**Band gap, electron affinity and ionisation energy of films that contain tin**

Listed below are the band gap, electron affinity and ionisation energy of 13 films that contain tin, as calculated using LDA and the GPAW 26.7.0 code. The structures entering these calculations had been optimized with r2SCAN.

| crystal | crystal structure | film | band gap (eV) | electron affinity (eV) | ionisation energy (eV) |
|---|---|---|---|---|---|
| HfSnO4(100) | Cmmm | 6.8 Å | 1.8 | 6.25 | 8.0 |
| SnSiO4(010) | Cmmm | 12.9 Å | 1.5 | 5.98 | 7.5 |
| HfSnS4(110) | Imma | 10.3 Å | 1.0 | 5.38 | 6.4 |
| ZrSnS4(110) | Imma | 5.1 Å | 1.1 | 5.06 | 6.2 |
| SnPbTe2(110) | P4/mmm | 9.6 Å | 0.3 | 4.13 | 4.5 |
| BaAg2SnS4(010) | I222 | 3.6 Å | 1.9 | 4.11 | 6.0 |
| Si4SnC(100) | Imm2 | 3.6 Å | 1.0 | 4.04 | 5.1 |
| SnPbTeS(100) | Pmmn | 8.7 Å | 0.5 | 4.02 | 4.5 |
| GeSnSeS(11-20) | R3m | 4.0 Å | 1.1 | 3.94 | 5.0 |
| Si5Sn(010) | Imm2 | 17.8 Å, H-capped | 0.4 | 3.92 | 4.4 |
| Si2Sn(100) | I-4m2 | 4.1 Å, H-capped | 1.3 | 3.67 | 4.9 |
| ZnSn2O3(100) | C2/m | 8.9 Å | 1.9 | 3.22 | 5.1 |
| KSnAs(10-10) | P6_3mc | 7.1 Å | 0.4 | 2.98 | 3.3 |

For most of the crystals, a larger band gap goes together with a higher ionisation energy. Not all crystals follow this pattern. The band gap is larger for Si2Sn(100) (1.3 eV) than for HfSnS4(110) (1.0 eV), whereas the ionisation energy of Si2Sn(100) (4.9 eV) is lower than that of HfSnS4(110) (6.4 eV).

Another departure concerns BaAg2SnS4(010), whose band gap of 1.9 eV exceeds the 1.5 eV of SnSiO4(010), while its ionisation energy of 6.0 eV is lower than the 7.5 eV obtained for SnSiO4(010). The 3 crystals that contain oxygen have a mean band gap of 1.7 eV, compared with 0.9 eV for the remainder.